Minimum optical phonon frequency and shear modulus for a set of crystals that contain selenium

For 7 crystals that contain selenium, minimum optical phonon frequency and shear modulus were calculated with UPET 0.3.1 at the PET-OMAD-S level, and the results are collected below.

| crystal | structure | min. optical phonon at Γ (cm⁻¹) | shear modulus (GPa) |
|---|---|---|---|
| Sr2CuWSe6 | Fm-3m | -82.08 | 3 |
| GaTlTeSe | Fmmm | 14.78 | 12 |
| ZnCd2TeSe2 | P3m1 | 29.44 | 17 |
| CsLaSe2 | R-3m | 53.89 | 14 |
| CdPbSe2 | R-3m | 62.76 | 24 |
| Ta3MoSe6 | R3 | 88.79 | 62 |
| NaLiSe | P4/nmm | 99.55 | 21 |

With some exceptions, the crystals whose shear modulus is higher also show a higher minimum optical phonon frequency. Against this trend, ZnCd2TeSe2 has a higher shear modulus than CsLaSe2 (17 GPa and 14 GPa), but its minimum optical phonon frequency of 29.44 cm⁻¹ is lower than the 53.89 cm⁻¹ of CsLaSe2.

Where the phonon table shows a negative frequency, the frequency is in fact imaginary. This indicates that the structure is not stable in its present form. Some of these crystals exist only on paper, and calculations like these do not tell whether all of them can be made.